Here are 13 point defects in crystals that contain aluminium. For each one the table gives the defect formation energy and gap between filled and empty levels. These are calculated values, from PBE runs in VASP.

```
crystal,crystal structure,defect,defect formation energy (eV),gap between filled and empty levels (eV)
AlBSbAs,R3m,"H interstitial, cell of 29 atoms",0.835,0.1
Sc2AlGaO6,R3,"Al-on-Sc antisite (site 1 of 2), cell of 40 atoms",1.603,4.2
ScAl3C3,P6_3/mmc,"H interstitial, cell of 57 atoms",0.578,0.0
ScAlN2,P3m1,"Sc vacancy (site 4 of 4), cell of 47 atoms",9.505,0.2
Al2InP3,P3m1,"In interstitial, cell of 25 atoms",4.252,0.0
Al4GaAs5,R3m,"Al interstitial, cell of 31 atoms",3.316,0.0
AlInCdS4,–,"S vacancy (next to 3 Cd and 1 In), sheet, cell of 27 atoms",1.002,1.0
Al2Os,I4/mmm,"O interstitial, −1.6% biaxial strain in the (001) plane, cell of 28 atoms",-0.951,0.4
Al3In2Sb4As,R3m,"Sb-on-Al antisite (site 2 of 3), cell of 30 atoms",1.556,0.0
Al4GaP5,R3m,"P vacancy (site 2 of 5), cell of 29 atoms",3.496,0.0
Al3Ga2As2P3,Cm,"P-on-Ga antisite (next to 3 As and 1 P), cell of 30 atoms",2.459,0.3
Al4InAs2P3,R3m,"Al interstitial, cell of 31 atoms",2.904,0.0
AlIn3N4,Pm,"In vacancy (site 2 of 3), cell of 31 atoms",5.857,0.2
```

The highest defect formation energy belongs to the Sc vacancy in ScAlN2, with 9.505 eV. The lowest defect formation energy belongs to the O interstitial in Al2Os, with -0.951 eV. Knowing the gap between filled and empty levels of a crystal here does not help to guess its defect formation energy. Each defect carries no charge. The energies assume atoms are exchanged with the pure elements.